Density and volume per atom for a set of crystals of space group I-4

Using tblite with GFN1-xTB, density and volume per atom were computed for 8 crystals of space group I-4, and these values make up the table below. The mean atomic mass is not a calculated result: it follows directly from the formula.

```
crystal    density (g/cm³)  mean atomic mass (u)  volume per atom (Å³)
CdCuAgI4               5.3                113.06                 35.36
In4SbAs2P              5.4                 95.23                 29.09
SiGe5Sn2               5.1                 78.58                 25.61
Ga4SbAs5               5.1                 77.53                 25.23
HfSi4GeN8              5.0                 33.97                 11.31
ZrSi4GeN8              4.1                 27.73                 11.22
TiSi4GeN8              3.8                 24.64                 10.66
Si5GeN8                3.6                 23.22                 10.65
```

At the top of the range stands CdCuAgI4, with a volume per atom of 35.36 Å³. At the bottom stands Si5GeN8, with 10.65 Å³. Ranked by volume per atom, the crystals fall into precisely the sequence they have when ranked by mean atomic mass.

Consider the series TiSi4GeN8 10.66 Å³, ZrSi4GeN8 11.22 Å³, HfSi4GeN8 11.31 Å³. One element is replaced by the next heavier member of its group each time, and each step raises the volume per atom. Splitting the table helps. For the 4 crystals that contain nitrogen, the mean volume per atom is 10.96 Å³, and for the remaining ones it is 28.82 Å³.